Calculated values of density, elastic constant C13, elastic constant C44 and bulk modulus across crystals that contain nitrogen

This table summarises the density, elastic constant C13, elastic constant C44 and bulk modulus of 7 crystals that contain nitrogen. Each value comes from a PW91 calculation run in SIESTA.

| crystal | density (g/cm³) | C13 (GPa) | C44 (GPa) | bulk modulus (GPa) |
|---|---|---|---|---|
| Al3P2N (I-4m2) | 2.55 | 75.83 | 68 | 100.0 |
| MgGeN2 (P3m1) | 4.12 | 53.65 | 51 | 120.8 |
| Sc2AlN3 (P-3m1) | 4.18 | 81.41 | 134 | 205.0 |
| GaAlN2 (P3m1) | 4.59 | 85.70 | 96 | 178.4 |
| MgSnN2 (P3m1) | 4.78 | 61.99 | 49 | 109.0 |
| YSc2N3 (I4/mmm) | 4.81 | 92.54 | 144 | 174.0 |
| YGaN2 (P-4m2) | 5.12 | 104.55 | 36 | 122.4 |

The elastic constant C13 and the density broadly move together: crystals with a higher elastic constant C13 mostly show a higher density. The tendency does not hold for Sc2AlN3 and MgSnN2. The elastic constant C13 is 81.41 GPa for Sc2AlN3 and 61.99 GPa for MgSnN2, while the density is 4.18 g/cm³ and 4.78 g/cm³ respectively, so the density of Sc2AlN3 is lower. In terms of density, the extremes are YGaN2 (5.12 g/cm³) and Al3P2N (2.55 g/cm³).